SIESTA 5.4.2 was used to calculate the densities of states near the Fermi level of 10 crystals that contain oxygen with LDA, and the results were entered in the table. Mean atomic masses were taken from the composition given by each formula and were not part of the calculated results.

\begin{tabular}{lrrr}
\hline
crystal & structure & mean atomic mass (u) & DOS within 0.2 eV of the Fermi level (states/eV per atom) \\
\hline
BaPbO3 & R3m & 78.5 & 0.4 \\
BaWO3 & cubic perovskite & 73.8 & 0.3 \\
TiNbPb2O6 & P4/mmm & 65.1 & 0.2 \\
SrNbSeO2 & P4/mmm & 58.3 & 0.3 \\
MgCd2SnO4 & P3m1 & 54.0 & 0.1 \\
CuO & P4\_2/mmc & 39.8 & 0.5 \\
TiNbO4 & I-4m2 & 34.1 & 0.7 \\
NiO2 & fluorite & 30.2 & 0.7 \\
MgCuO2 & I4\_1/amd & 30.0 & 0.4 \\
Na4VO4 & I-4 & 23.0 & 0.2 \\
\hline
\end{tabular}

The mean atomic mass was almost equal for NiO2 (30.2 u) and MgCuO2 (30.0 u), whereas the density of states near the Fermi level was distinctly different (0.7 states/eV per atom and 0.4 states/eV per atom). The mean atomic mass of a crystal here gave no useful indication of its density of states near the Fermi level.